### Crystals that contain tantalum: Young's modulus, minimum optical phonon frequency and volume per atom

We calculate the Young's modulus, minimum optical phonon frequency and volume per atom of 7 crystals that contain tantalum with GFN1-xTB, using tblite, and collect the values in the table below.

```
crystal   structure  Young's modulus (GPa)  min. optical phonon at Γ (cm⁻¹)  volume per atom (Å³)
TaW3S8        P-6m2                   77.5                             11.0                 16.99
TaWMo2S8      P-6m2                   68.4                             12.3                 17.34
ZrTaW2S8       Pmm2                   62.6                             20.1                 17.83
TaW3S8         Pmm2                   84.1                             20.9                 16.84
TaSi3Ge4      P-43m                   52.3                             42.8                 22.91
TaW6           Fmmm                  357.6                             46.8                 17.02
TaW6           C2/m                  394.6                             89.8                 16.59
```

TaSi3Ge4 has the largest volume per atom in the table, 22.91 Å³, and TaW6 (C2/m) has the smallest, 16.59 Å³. Crystals with a larger volume per atom tend to have a lower Young's modulus, though the relation is not strict.

TaW6 (Fmmm) and TaW3S8 (P-6m2) go against this tendency: TaW6 (Fmmm) has the larger volume per atom (17.02 Å³ against 16.99 Å³), yet its Young's modulus is higher (357.6 GPa against 77.5 GPa). A close match in volume per atom, 16.99 Å³ for TaW3S8 (P-6m2) and 17.02 Å³ for TaW6 (Fmmm), comes here with a clear gap in Young's modulus, 77.5 GPa against 357.6 GPa.